**Computed formation energy, bulk modulus and estimated Vickers hardness for crystals that contain gallium**

Below, 13 crystals that contain gallium with their formation energy, bulk modulus and estimated Vickers hardness, each value calculated at the PET-OMAD-S level in UPET.

| crystal | structure | formation energy (eV/atom) | bulk modulus (GPa) | estimated Vickers hardness (GPa) |
|---|---|---|---|---|
| GaIn3Sb3P | Pmm2 | −0.09 | 47 | 3 |
| Al3Ga2In2Sb7 | I-4m2 | −0.10 | 46 | 4 |
| GaInBSb3 | P3m1 | 0.25 | 54 | 4 |
| Ga3InSb3P | R3m | −0.12 | 52 | 4 |
| GaInAs2 | P3m1 | −0.22 | 58 | 4 |
| Ga4In2SbAs3P2 | P1 | −0.25 | 61 | 5 |
| Ga3Sb2P | Imm2 | −0.19 | 56 | 5 |
| AlGa2InAs4 | P-42m | −0.30 | 61 | 5 |
| Ga3SbAs2 | I-4m2 | −0.23 | 57 | 5 |
| Al3Ga2InAs3P3 | P1 | −0.38 | 70 | 5 |
| Al3Ga3SbAs3P2 | Cm | −0.35 | 67 | 6 |
| Ga5InAs2P4 | P1 | −0.33 | 70 | 6 |
| Ga4AsPN2 | P-42m | −0.23 | 110 | 10 |

The highest formation energy in the table belongs to GaInBSb3 (0.25 eV/atom), the lowest to Al3Ga2InAs3P3 (−0.38 eV/atom). In most cases, the crystal with the higher bulk modulus has the lower formation energy. Ga4AsPN2 goes against this: its bulk modulus is higher than that of Al3Ga3SbAs3P2 (110 GPa against 67 GPa), yet its formation energy is higher (−0.23 eV/atom against −0.35 eV/atom). The 8 crystals that contain arsenic have a mean formation energy of −0.29 eV/atom, the rest a mean of −0.05 eV/atom.